For 11 films with (010) faces that contain carbon, the surface energy, density of states near the Fermi level and work function were calculated with PBE using Quantum ESPRESSO 7.5, and the results are given below.

| crystal | crystal structure | film | surface energy (J/m²) | DOS within 0.2 eV of the Fermi level (states/eV per atom) | work function (eV) |
|---|---|---|---|---|---|
| Zr3CN2(010) | Immm | 6.9 Å | 1.4 | 0.304 | 2.6 |
| Nb3CN2(010) | Immm | 4.4 Å | 1.2 | 0.581 | 3.2 |
| HfNbC2(010) | Pmmn | 6.9 Å | 1.5 | 0.312 | 3.5 |
| Hf4CN3(010) | C2/m | 4.8 Å | 3.1 | 0.539 | 3.6 |
| TaNbVC3(010) | Imm2 | 6.6 Å | 1.4 | 0.501 | 3.7 |
| HfTa2V2C5(010) | Imm2 | 8.8 Å | 1.3 | 0.434 | 3.8 |
| Mo2C(010) | Pbcn | 6.1 Å | 3.0 | 0.781 | 4.2 |
| NbWMoC3(010) | Amm2 | 7.4 Å | 3.0 | 0.520 | 4.2 |
| Ta3CN2(010) | Amm2 | 13.8 Å | 3.0 | 0.367 | 4.4 |
| TaW2CN2(010) | Amm2 | 4.4 Å | 2.7 | 0.941 | 4.5 |
| SiC(010) | Cm | 7.0 Å | 1.3 | 0.179 | 4.8 |

No clear relation between work function and surface energy was seen in this table. Of all entries, the work function of SiC(010) was largest (4.8 eV), and that of Zr3CN2(010) was smallest (2.6 eV).